The table listed the distance to the site's neighbours and change in volume per atom of 16 point defects in crystals that contain germanium, calculated with PBE in Quantum ESPRESSO.

| crystal | crystal structure | defect | mean distance to neighbours (Å) | change in volume (%) |
|---|---|---|---|---|
| Ge3N4 | P6_3/m | Bi-doped, cell of 28 atoms | 2.159 | 4.235 |
| Ge3Sn3N8 | C2 | Sb-doped, cell of 28 atoms | 2.045 | 3.756 |
| TiGeO4 | Cmmm | Sc-doped, cell of 24 atoms | 2.076 | 2.248 |
| SiGe | P-3m1 | Sb-doped, cell of 32 atoms | 2.618 | 2.117 |
| Si4Ge | R3m | Mg-doped, cell of 30 atoms | 2.575 | 1.942 |
| Si13Ge | R3m | 7.69% Ga | 2.454 | 1.310 |
| Y2SiGeO7 | Cm | N-doped, cell of 33 atoms | 1.818 | 0.625 |
| Ti2Si3Ge | C2 | 5.56% As | 2.746 | 0.571 |
| SiGe7 | P-43m | P-doped, cell of 32 atoms | 2.459 | 0.491 |
| SrLi2HfGe2 | P-62m | As-doped, cell of 36 atoms | 2.641 | 0.062 |
| HfGeO4 | Cmmm | Al-doped, cell of 24 atoms | 1.975 | −0.032 |
| Si2Ge3 | R3m | 5.56% P | 2.401 | −0.594 |
| Si5GeN8 | I-4 | B-doped, cell of 28 atoms | 1.612 | −2.547 |
| Si3Ge5Sn2 | R3m | 5% C | 2.158 | −3.101 |
| Ge2TeS | Pm | 25% Sb | 2.922 | −3.725 |
| Si5Ge6Sn | P3m1 | 16.7% C | 2.204 | −8.680 |

Of the crystals listed, Bi-doped Ge3N4 had the largest change in volume per atom, 4.235 %, and Si5Ge6Sn with 16.7% C had the smallest change in volume per atom, −8.680 %. Sorting the crystals by distance to the site's neighbours left their values of change in volume per atom without any clear pattern. With a distance to the site's neighbours of 2.159 Å, Bi-doped Ge3N4 was close to Si3Ge5Sn2 with 5% C (2.158 Å), but its change in volume per atom of 4.235 % differed clearly from the −3.101 % of Si3Ge5Sn2 with 5% C.